Density of states near the Fermi level and work function across films with (100) faces

Calculations with MS2 in GPAW supplied the density of states near the Fermi level and work function for the 10 films with (100) faces listed here. All structures entered the calculations already relaxed, the relaxation having been done with PBE.

```
crystal          crystal structure                    film  DOS within 0.2 eV of the Fermi level (states/eV per atom)  work function (eV)
BaSn(100)                     Cmcm                   8.1 Å                                                        1.1               3.198
CoPtSiGe(100)                 P2_1                   4.8 Å                                                        0.8               4.806
ZrAl3(100)                  I4/mmm                   4.0 Å                                                        0.6               3.968
ZrPtGe2(100)                Pmn2_1                   6.2 Å                                                        0.5               4.435
Al4CuPt(100)                  I422                  12.3 Å                                                        0.4               4.358
InBi(100)                   P4/nmm                  14.9 Å                                                        0.4               4.129
Au3Bi(100)                    Pmmn                   9.3 Å                                                        0.4               4.712
CoNi3Si3Sn(100)                  –  8 Å, Sn at the surface                                                        0.4               4.750
GaBi(100)                   P4/nmm                   4.7 Å                                                        0.3               4.144
NaAlGe(100)                 P4/nmm                  10.5 Å                                                        0.2               3.528
```

Of all the entries, BaSn(100) shows the highest density of states near the Fermi level and NaAlGe(100) the lowest: 1.1 states/eV per atom against 0.2 states/eV per atom. The work function does not appear to follow the density of states near the Fermi level in any recognisable way here.